Work function, surface energy and mean nearest-neighbour distance of films with (10-10) faces

This screening covered 14 films with (10-10) faces. Their work function, surface energy and mean nearest-neighbour distance were computed with PBEsol in VASP 6.6.1 and are collected in the table.

| crystal | crystal structure | film | work function (eV) | surface energy (J/m²) | mean nearest-neighbour distance (Å) |
|---|---|---|---|---|---|
| IrRu(10-10) | P-3m1 | 4.7 Å | 5.300 | 2.994 | 2.594 |
| Tc(10-10) | hcp | 11.8 Å | 4.566 | 2.881 | 2.648 |
| YOs2(10-10) | P6_3/mmc | 13.6 Å | 3.211 | 2.364 | 2.678 |
| HfTiN2(10-10) | P-3m1 | 7.9 Å | 4.101 | 1.899 | 2.121 |
| NiAg(10-10) | R-3m | 5.4 Å | 4.711 | 1.513 | 2.481 |
| GaInN2(10-10) | R-3m | 5.4 Å | 4.469 | 1.450 | 1.951 |
| RhPb(10-10) | P6/mmm | 6.5 Å | 4.124 | 1.271 | 2.718 |
| PtSn(10-10) | NiAs type | 3.6 Å | 4.498 | 1.093 | 2.642 |
| Pd2As(10-10) | P-62m | 11.6 Å | 4.865 | 1.008 | 2.472 |
| YMg2(10-10) | P6_3/mmc | 10.4 Å | 3.416 | 0.958 | 3.091 |
| ZnNiSn2(10-10) | P-3m1 | 3.6 Å | 4.315 | 0.894 | 2.515 |
| CaCdPb(10-10) | P-62m | 20.0 Å | 3.257 | 0.795 | 3.065 |
| Mg5Pb(10-10) | P-62m | 9.6 Å | 3.523 | 0.785 | 3.099 |
| CoNiS2(10-10) | P-3m1 | 5.8 Å | 5.369 | 0.560 | 2.225 |

At the two ends of the surface energy range stand IrRu(10-10), at the top with 2.994 J/m², and CoNiS2(10-10), at the bottom with 0.560 J/m². We see no consistent pattern linking mean nearest-neighbour distance to surface energy among these crystals. With almost equal mean nearest-neighbour distance, 2.648 Å for Tc(10-10) and 2.642 Å for PtSn(10-10), the two crystals still differ clearly in surface energy: 2.881 J/m² and 1.093 J/m².